Each row of the table belongs to one of 19 films that contain nitrogen and gives minimum direct gap, ionisation energy and electron affinity, calculated with LDA in CP2K. All structures come from an earlier relaxation with PBE, a different method.

```
crystal	crystal structure	film	minimum direct gap (eV)	ionisation energy (eV)	electron affinity (eV)
Ge2N2O(010)	Cmc2_1	5.8 Å	1.472	6.7	5.19
InN(110)	zinc blende	7.1 Å	0.693	5.6	5.05
Zn3Si2GeN6(10-10)	P31m	4.7 Å	1.059	6.0	5.01
AlGaIn2N4(11-20)	P3m1	6.7 Å	0.953	5.8	4.87
Si15P2N18(0001)	–	7 Å, P at the surface	1.665	6.1	4.75
GaN(10-10)	wurtzite	11.2 Å	1.484	6.0	4.62
Al2GaInN4(11-20)	P3m1	6.5 Å	1.389	5.9	4.51
AlGaIn3As3N2(010)	Cm	7.8 Å	0.674	5.2	4.49
MgSiN2(11-20)	P3m1	4.7 Å	1.515	5.5	4.02
GaAlN2(11-20)	P3m1	6.3 Å	2.149	6.1	3.99
Al5InN6(10-10)	P31m	14.4 Å	2.471	6.3	3.81
Sc2InN3(10-10)	P-3m1	11.2 Å	0.427	4.1	3.77
Sc2AlN3(10-10)	P-3m1	5.4 Å	1.763	5.3	3.56
AlGaPN(11-20)	P3m1	3.5 Å	2.312	5.7	3.37
Sc4InN5(001)	I4/m	9.1 Å	1.095	4.4	3.27
AlN(11-20)	P6_3/mmc	8.3 Å	2.087	5.0	2.89
ScGaN2(11-20)	P3m1	10.2 Å	1.831	4.7	2.83
ScAl3N4(010)	Cm	6.5 Å	2.596	5.3	2.73
YSc2AlN4(11-20)	R3m	4.8 Å	1.186	3.9	2.70
```

Crystals with a higher ionisation energy mostly have a larger electron affinity as well, though not without exceptions. Against the trend, the electron affinity of Al5InN6(10-10) (3.81 eV) is smaller than that of InN(110) (5.05 eV), even though the ionisation energy of Al5InN6(10-10) is higher, 6.3 eV against 5.6 eV. On average, the electron affinity is 3.14 eV for the 6 crystals that contain scandium and 4.35 eV for the others.